Calculated minimum direct gap and mean nearest-neighbour distance of crystals that contain arsenic

The minimum direct gap and mean nearest-neighbour distance shown here for 12 crystals that contain arsenic are calculated values. Quantum ESPRESSO was used, with PBEsol as the method. Mean atomic masses are taken from the formulas and are not results of the calculations.

| crystal | structure | mean atomic mass (u) | minimum direct gap (eV) | mean nearest-neighbour distance (Å) |
|---|---|---|---|---|
| Li6AsClO5 | F-43m | 17.8 | 3.797 | 1.9312 |
| ScAlAs2 | P3m1 | 55.4 | 1.592 | 2.4989 |
| Al3In2AsP4 | R3m | 50.9 | 1.542 | 2.4038 |
| B4AsP3 | I-42m | 26.4 | 1.252 | 1.9688 |
| Al2GaAsN4 | Pm | 31.8 | 1.207 | 1.9125 |
| Al4Cu2AsPSe4 | C222 | 54.7 | 0.770 | 2.3804 |
| Ga5InAs3P3 | Cm | 65.1 | 0.642 | 2.4005 |
| Al3BiAs2 | Imm2 | 73.3 | 0.585 | 2.5012 |
| AlIn3AsP3 | P3m1 | 67.4 | 0.556 | 2.4881 |
| AlBAs2 | R3m | 46.9 | 0.553 | 2.1759 |
| In6AsP5 | C222 | 76.6 | 0.386 | 2.5513 |
| AlGa3SbAs3 | Pm | 72.8 | 0.287 | 2.4771 |

The mean nearest-neighbour distance of In6AsP5, 2.5513 Å, is the largest value in the table. At the other end, 1.9125 Å is obtained for Al2GaAsN4. When the crystals are compared by mean atomic mass, those with the higher values are mostly found to have a larger mean nearest-neighbour distance too. This does not hold for every pair. AlGa3SbAs3 has a higher mean atomic mass than ScAlAs2 (72.8 u against 55.4 u), but a smaller mean nearest-neighbour distance (2.4771 Å against 2.4989 Å).